This table covers 6 crystals of space group Ibam. Listed are electronic permittivity, effective electron mass and lattice parameter b, calculated at the PBEsol level with VASP 6.6.1.

```
crystal	electronic relative permittivity	electron mass (mₑ)	b (Å)
Na3AgS2	4.179	0.4	12.4402
Na2ZnSe2	5.183	0.2	11.6644
Na2MgSe2	4.421	0.2	11.3338
ZnSiO3	2.701	0.5	10.9222
Na2CdS2	4.603	0.2	10.7717
Na2CaSe2	4.155	0.3	10.6407
```

The 3 crystals that contain selenium have a mean effective electron mass of 0.2 mₑ. The others average 0.4 mₑ. In most pairs of crystals, the one with the larger effective electron mass has the lower electronic permittivity. An exception: Na3AgS2 has an effective electron mass of 0.4 mₑ against 0.3 mₑ for Na2CaSe2, so the larger value, but an electronic permittivity of 4.179 against 4.155, which is higher.